### Poisson's ratio, shear modulus and transverse speed of sound for crystals that contain tantalum

Using MACE 0.3.16 with MACE-MPA-0, we calculated the Poisson's ratio, shear modulus and transverse speed of sound of 19 crystals that contain tantalum, and the results are collected in the table.

| crystal | structure | Poisson's ratio | shear modulus (GPa) | transverse speed of sound (km/s) |
|---|---|---|---|---|
| Ta3Nb3B4C2 | P-3m1 | 0.246 | 188 | 4.27 |
| TaNb3C4 | Pmmm | 0.270 | 188 | 4.50 |
| Ta3NbRh12 | Im-3m | 0.276 | 148 | 3.37 |
| TiTaAl4 | Imma | 0.278 | 74 | 3.54 |
| TaAlRu2 | P4/mmm | 0.289 | 132 | 3.39 |
| HfTaVC2 | R3m | 0.311 | 95 | 2.88 |
| HfTa2NiO8 | P2 | 0.318 | 71 | 2.88 |
| Ta4Cr2N3 | C2/m | 0.321 | 80 | 2.47 |
| Hf2TaNiSi4 | Pm | 0.336 | 60 | 2.51 |
| Ti3Ta2CuRu4 | P4mm | 0.342 | 68 | 2.51 |
| Ta3NbCr8 | P3m1 | 0.344 | 76 | 2.70 |
| Ta2W2CN | P2/m | 0.351 | 92 | 2.38 |
| TaPO | P2_1/c | 0.352 | 38 | 2.07 |
| Ta3NbN4O4 | Cm | 0.355 | 64 | 2.92 |
| TaNb2N5 | Cmc2_1 | 0.356 | 63 | 3.03 |
| TaNb2Re | P2/m | 0.360 | 79 | 2.43 |
| TaMo | CsCl type | 0.370 | 77 | 2.38 |
| Ta2NbN3 | P-6 | 0.374 | 99 | 2.86 |
| ZrTaCu | I4mm | 0.384 | 31 | 1.70 |

Crystals with a higher Poisson's ratio mostly have a lower transverse speed of sound, though there are exceptions. For TaNb2N5 (Poisson's ratio 0.356, transverse speed of sound 3.03 km/s) and Ta4Cr2N3 (Poisson's ratio 0.321, transverse speed of sound 2.47 km/s), the tendency fails: the higher Poisson's ratio belongs to TaNb2N5, yet its transverse speed of sound is higher. Ta2NbN3 is another exception: its Poisson's ratio is higher than that of Ta2W2CN (0.374 vs. 0.351), yet its transverse speed of sound is higher (2.86 km/s vs. 2.38 km/s). Averaged over the 4 crystals that contain carbon, the Poisson's ratio is 0.294. For the rest, it is 0.337. Calculations like these say nothing about whether all the crystals can be made. Some of them exist only on paper.